This table holds 8 films with (11-20) faces that contain phosphorus. For each one it gives the ionisation energy and minimum direct gap, as calculated with HSEsol in VASP. Before these calculations, all structures had been relaxed with PBE.

```
crystal	crystal structure	film	ionisation energy (eV)	minimum direct gap (eV)
AlGaPN(11-20)	R3m	3.5 Å	6.49	3.632
Al2InP2N(11-20)	P3m1	3.7 Å	6.28	2.957
AlB2P3(11-20)	P3m1	3.4 Å	6.17	2.269
Al2AsP(11-20)	P3m1	6.0 Å	6.06	2.098
AlIn2As2P(11-20)	P3m1	8.4 Å	5.65	1.857
B2PN(11-20)	R3m	7.3 Å	5.54	1.771
AlInSbP(11-20)	P3m1	6.5 Å	5.61	1.713
Al2InP3(11-20)	P3m1	6.0 Å	6.05	1.307
```

AlGaPN(11-20) has the highest ionisation energy in the table, 6.49 eV. B2PN(11-20) has the lowest, 5.54 eV. The ionisation energy and the minimum direct gap tend to rise together. A higher ionisation energy usually comes with a larger minimum direct gap. Compare Al2InP3(11-20) and B2PN(11-20): ionisation energy 6.05 eV and 5.54 eV, minimum direct gap 1.307 eV and 1.771 eV. Here the crystal with the higher ionisation energy has the smaller minimum direct gap, against the trend.